**A table of computed Debye temperature and bulk modulus for crystals of four elements**

We report the Debye temperature and bulk modulus of 18 crystals of four elements. All values were computed with PBEsol in VASP.

| crystal | structure | elastic Debye temperature (K) | bulk modulus (GPa) |
|---|---|---|---|
| Cs2NaYBr6 | Fm-3m | 153 | 17.59 |
| Li4PbSe2I2 | P4/mmm | 176 | 25.82 |
| BaSrAsCl | P4/mmm | 232 | 36.88 |
| GaHgSbTe | R3m | 185 | 45.97 |
| MgHgSn2As4 | I-4 | 217 | 52.99 |
| AlGa2Sb2As | Imm2 | 286 | 57.75 |
| Zn4Te2SeS | Amm2 | 257 | 59.19 |
| Zn2Cd4Se3S3 | P3m1 | 222 | 59.40 |
| AlGaAg2Se4 | I-4 | 214 | 61.33 |
| Al3BSb2As2 | Amm2 | 341 | 67.48 |
| CaNbNO2 | P4mm | 454 | 101.44 |
| InBAsN | R3m | 447 | 121.05 |
| Hf2NiPtGe2 | R3m | 318 | 157.12 |
| Sr2ZrSnO6 | Fm-3m | 549 | 162.22 |
| ZnCdCu2O4 | P4/mmm | 379 | 175.99 |
| B7As2P3N2 | Imm2 | 936 | 186.16 |
| TaNbRu2Sb2 | P-4m2 | 332 | 190.45 |
| LuTa2AlO8 | Immm | 492 | 198.71 |

A higher Debye temperature usually goes with a higher bulk modulus in this set. CaNbNO2 and TaNbRu2Sb2 form an exception. CaNbNO2 leads in Debye temperature, with 454 K against 332 K. Its bulk modulus is lower nonetheless, with 101.44 GPa against 190.45 GPa. The mean Debye temperature is 612 K over the 3 crystals that contain nitrogen. It is 290 K over the remaining crystals.